The table below lists the distance to the site's neighbours, change in volume per atom and substitution energy of 15 selenium-doped crystals, calculated with PET-OMat-S+D3(BJ) in UPET 0.3.1.

| crystal | crystal structure | defect | mean distance to neighbours (Å) | change in volume (%) | substitution energy (eV) |
|---|---|---|---|---|---|
| In3SbP2 | P3m1 | Se-doped, cell of 24 atoms | 2.7365 | -1.094 | -1.020 |
| MgTe | R3m | Se-doped, cell of 42 atoms | 2.5957 | -1.200 | -0.755 |
| InAs | zinc blende | Se-doped, cell of 32 atoms | 2.7580 | 0.655 | -0.584 |
| Sb2S3 | R-3m | Se-doped, cell of 35 atoms | 2.7859 | 0.613 | 0.089 |
| HgS | P3_221 | Se-doped, cell of 24 atoms | 2.5208 | 0.896 | 0.137 |
| Cd2Si2As3P | C2 | Se-doped, cell of 32 atoms | 2.5914 | 1.319 | 0.220 |
| MgZnCdS3 | P3m1 | Se-doped, cell of 24 atoms | 2.6794 | 1.248 | 0.417 |
| ZrHfS4 | P-3m1 | Se-doped, cell of 24 atoms | 2.6641 | 0.952 | 0.556 |
| BAs | zinc blende | Se-doped, cell of 32 atoms | 2.1044 | 0.128 | 1.038 |
| AgI | wurtzite | Se-doped, cell of 36 atoms | 2.5289 | -1.598 | 1.134 |
| Ba2Zr6BCl17 | I4/m | Se-doped, cell of 26 atoms | 2.5902 | 0.698 | 2.223 |
| AgBC4N4 | P-43m | Se-doped, cell of 40 atoms | 1.6518 | 1.315 | 2.320 |
| ZrHfBr8 | P2 | Se-doped, cell of 40 atoms | 2.4351 | -0.169 | 2.546 |
| BeSiN2 | Pna2_1 | Se-doped, cell of 64 atoms | 2.1166 | 2.288 | 4.793 |
| V2SiS2N2 | P-6m2 | Se-doped, −2.4% biaxial strain in the (0001) plane, cell of 28 atoms | 2.1250 | 2.630 | 7.397 |

On the whole, the substitution energy falls as the distance to the site's neighbours rises: where the distance to the site's neighbours is larger, the substitution energy is mostly lower. Se-doped ZrHfS4 and Se-doped HgS go against this tendency. The distance to the site's neighbours is 2.6641 Å for Se-doped ZrHfS4 and 2.5208 Å for Se-doped HgS, so it is larger for Se-doped ZrHfS4, but the substitution energy of Se-doped ZrHfS4 is higher: 0.556 eV compared with 0.137 eV. Among the crystals in the table, 3 contain nitrogen. Their mean substitution energy is 4.837 eV, compared with 0.500 eV for all others. Each defect is neutral. Atoms added or removed are exchanged with the pure elements, and the energies are given on that basis.